Using the unnamed code with r2SCAN+D3(BJ)-ATM, I calculated the formation energy, density, minimum direct gap and volume per atom of 8 crystals of space group I-42d, and these are the values.

| crystal | formation energy (eV/atom) | density (g/cm³) | minimum direct gap (eV) | volume per atom (Å³) |
|---|---|---|---|---|
| InCuTe2 | -0.344 | 6.0 | 0.5 | 29.90 |
| AgInTe2 | -0.347 | 5.9 | 0.6 | 33.60 |
| GaAgSe2 | -0.528 | 5.7 | 0.9 | 24.55 |
| LiInTe2 | -0.768 | 4.8 | 2.0 | 32.71 |
| MgGeSb2 | -0.116 | 4.6 | 0.8 | 31.00 |
| MgGeN2 | -0.745 | 4.5 | 3.2 | 11.64 |
| MgGeAs2 | -0.352 | 4.2 | 1.3 | 24.36 |
| MgGeP2 | -0.397 | 3.0 | 1.7 | 21.81 |

The minimum direct gap and the formation energy tend to run against each other: a larger minimum direct gap mostly comes with a lower formation energy. One exception is MgGeSb2: its minimum direct gap is larger than that of InCuTe2 (0.8 eV against 0.5 eV), yet its formation energy is higher (-0.116 eV/atom against -0.344 eV/atom).